## Crystals of space group I4/mmm that contain germanium, Young's modulus, bulk modulus, longitudinal speed of sound and transverse speed of sound

Data: Young's modulus, bulk modulus, longitudinal speed of sound and transverse speed of sound of 6 crystals of space group I4/mmm that contain germanium, each value calculated in VASP with r2SCAN.

```json
[
  {"crystal": "Sc2FeGe2Sn4", "Young's modulus (GPa)": 82.81, "bulk modulus (GPa)": 81.5, "longitudinal speed of sound (km/s)": 4.30, "transverse speed of sound (km/s)": 2.2},
  {"crystal": "ThOs2Ge2", "Young's modulus (GPa)": 217.44, "bulk modulus (GPa)": 179.9, "longitudinal speed of sound (km/s)": 4.62, "transverse speed of sound (km/s)": 2.5},
  {"crystal": "ThRu2Ge2", "Young's modulus (GPa)": 201.69, "bulk modulus (GPa)": 164.0, "longitudinal speed of sound (km/s)": 5.04, "transverse speed of sound (km/s)": 2.7},
  {"crystal": "Ge", "Young's modulus (GPa)": 100.75, "bulk modulus (GPa)": 66.0, "longitudinal speed of sound (km/s)": 4.90, "transverse speed of sound (km/s)": 2.8},
  {"crystal": "WGe2", "Young's modulus (GPa)": 368.12, "bulk modulus (GPa)": 192.0, "longitudinal speed of sound (km/s)": 5.75, "transverse speed of sound (km/s)": 3.6},
  {"crystal": "Sc2Al4FeGe2", "Young's modulus (GPa)": 154.37, "bulk modulus (GPa)": 102.5, "longitudinal speed of sound (km/s)": 6.52, "transverse speed of sound (km/s)": 3.8}
]
```

Highest value of transverse speed of sound: Sc2Al4FeGe2, 3.8 km/s. Lowest value: Sc2FeGe2Sn4, 2.2 km/s. A higher longitudinal speed of sound generally goes with a higher transverse speed of sound. Compare ThRu2Ge2 with Ge: the longitudinal speed of sound is 5.04 km/s and 4.90 km/s, so ThRu2Ge2 has the higher longitudinal speed of sound. The transverse speed of sound of ThRu2Ge2 (2.7 km/s) is nevertheless lower than that of Ge (2.8 km/s).